Computed density, formation energy and volume per atom across crystals that contain zirconium

This table summarizes density, formation energy and volume per atom of 7 crystals that contain zirconium, as computed at the PBE level with VASP. Mean atomic masses follow directly from the chemical formulae and were not computed. As PBE usually overestimates volumes slightly, the densities obtained are slightly too low.

```
crystal      structure  mean atomic mass (u)  density (g/cm³)  formation energy (eV/atom)  volume per atom (Å³)
Zr10Al3Sn3       P-62m                 84.33            6.371                      -0.476                  22.0
ZrHfWMo3           R3m                123.57           11.201                      -0.154                  18.3
LiZrS2             R3m                 40.57            3.694                      -1.519                  18.2
Ba3SrZr4O12         Pm                 52.82            5.861                      -3.292                  15.0
SrZr2PbO6           Cm                 57.33            6.408                      -2.893                  14.9
MgZr4ZnO10        Amm2                 38.41            4.609                      -3.072                  13.8
ZrWN2             Imm2                 75.77           11.171                      -0.952                  11.3
```

The data show a tendency for mean atomic mass to be higher where formation energy is higher. For LiZrS2 and Ba3SrZr4O12, the trend is reversed: -1.519 eV/atom against -3.292 eV/atom in formation energy, but 40.57 u against 52.82 u in mean atomic mass, so the mean atomic mass of LiZrS2 is lower.

The highest formation energy in the table belongs to ZrHfWMo3 (-0.154 eV/atom), the lowest to Ba3SrZr4O12 (-3.292 eV/atom). Crystals that contain oxygen (3 in total) have a mean formation energy of -3.086 eV/atom, against -0.775 eV/atom for the others.